Using SIESTA with vdW-DF-cx, I obtained Poisson's ratio and mean nearest-neighbour distance for 9 crystals that contain lead. These are listed in the table.

<table>
<tr><th>crystal</th><th>Poisson's ratio</th><th>mean nearest-neighbour distance (Å)</th></tr>
<tr><td>PbSe (Cmcm)</td><td>0.3391</td><td>2.8711</td></tr>
<tr><td>Li2SnPb (P4/mmm)</td><td>0.3148</td><td>3.0305</td></tr>
<tr><td>GeSnPb2 (P-4m2)</td><td>0.3248</td><td>2.8293</td></tr>
<tr><td>Pb4Bi2O (I4/mmm)</td><td>0.3948</td><td>2.7675</td></tr>
<tr><td>GePbO2 (P4mm)</td><td>0.3066</td><td>2.1676</td></tr>
<tr><td>Ca3PbO (Pm-3m)</td><td>0.1648</td><td>2.6072</td></tr>
<tr><td>KPbCl3 (cubic perovskite)</td><td>0.3557</td><td>3.0183</td></tr>
<tr><td>PbSe (NiAs type)</td><td>0.2947</td><td>3.1022</td></tr>
<tr><td>YPbPS (P4/mmm)</td><td>0.2602</td><td>2.8860</td></tr>
</table>

The largest value of Poisson's ratio in this set, 0.3948, is that of Pb4Bi2O. The smallest, 0.1648, is that of Ca3PbO. The Poisson's ratio and the mean nearest-neighbour distance do not appear to be related in any clear way here.